This table contains calculated values of the density, minimum optical phonon frequency, volume per atom and maximum zone-centre phonon frequency without LO shift for 7 crystals of space group P6_3/mmc. The calculations were made with PET-MAD-S 1.6 in UPET 0.3.1.

```
crystal,density (g/cm³),min. optical phonon at Γ (cm⁻¹),volume per atom (Å³),"max. phonon at Γ, no LO shift (cm⁻¹)"
ZrBeSi,4.9,181.72,14.52,692
HfTiSi,8.4,117.59,16.68,323
RbH,2.2,52.57,32.27,538
BaZrTe3,5.8,-45.95,34.76,230
LiAuS,7.2,-46.21,18.22,246
LiAuTe,7.7,-88.37,23.97,201
LiAuSe,7.7,-92.49,20.28,235
```

Among the crystals listed, the minimum optical phonon frequency is highest for ZrBeSi at 181.72 cm⁻¹ and lowest for LiAuSe at -92.49 cm⁻¹. The maximum zone-centre phonon frequency without LO shift mostly increases along with the minimum optical phonon frequency. This does not hold for HfTiSi and RbH. The minimum optical phonon frequency of HfTiSi is higher, 117.59 cm⁻¹ against 52.57 cm⁻¹, while its maximum zone-centre phonon frequency without LO shift is lower, 323 cm⁻¹ against 538 cm⁻¹. For LiAuS -46.21 cm⁻¹, LiAuSe -92.49 cm⁻¹, LiAuTe -88.37 cm⁻¹, differing only in one element taken down a group, no consistent direction of the minimum optical phonon frequency is found.

Imaginary phonon frequencies are listed as negative values. Where one occurs, the structure is not stable in the form given.